## Calculated degree of spin polarisation near the Fermi level, density of states near the Fermi level and net spin moment per atom of crystals that contain fluorine

We calculated the degree of spin polarisation near the Fermi level, density of states near the Fermi level and net spin moment per atom of 6 crystals that contain fluorine with PW91 as implemented in GPAW, and the table that follows reports the values obtained. Before these calculations, the crystal structures had been relaxed with PBEsol. The column giving the mean atomic mass is determined by the formula of each crystal rather than by the calculations.

| crystal | structure | mean atomic mass (u) | degree of spin polarisation (%) | DOS within 0.2 eV of the Fermi level (states/eV per atom) | net moment per atom (μB) |
|---|---|---|---|---|---|
| BaMnSbF | P4/nmm | 83.3 | 1.07 | 0.636 | 0.89 |
| Rb2HgMoF6 | Fm-3m | 58.1 | 100.00 | 0.764 | 0.20 |
| Cs2CuF6 | Fm-3m | 49.3 | 99.99 | 0.595 | 0.11 |
| Sr2Fe2S2OF2 | I4/mmm | 45.0 | 15.27 | 0.446 | 0.75 |
| Fe3C2F | P-4m2 | 35.1 | 3.32 | 0.620 | 0.45 |
| Ca2Fe2S2OF2 | I4/mmm | 34.4 | 26.97 | 0.454 | 0.68 |

The degree of spin polarisation near the Fermi level of Rb2HgMoF6, 100.00 %, is the highest in the set, whereas that of BaMnSbF, 1.07 %, is the lowest. Crystals with a larger net spin moment per atom tend to have a lower degree of spin polarisation near the Fermi level, although the trend is not strict. Not all crystals follow the trend, as Rb2HgMoF6 and Cs2CuF6 show. The net spin moment per atom is larger for Rb2HgMoF6 (0.20 μB versus 0.11 μB), but the degree of spin polarisation near the Fermi level of Rb2HgMoF6, 100.00 %, is higher than that of Cs2CuF6, 99.99 %. The mean degree of spin polarisation near the Fermi level amounts to 15.19 % among the 3 crystals that contain iron and to 67.02 % among the remaining ones.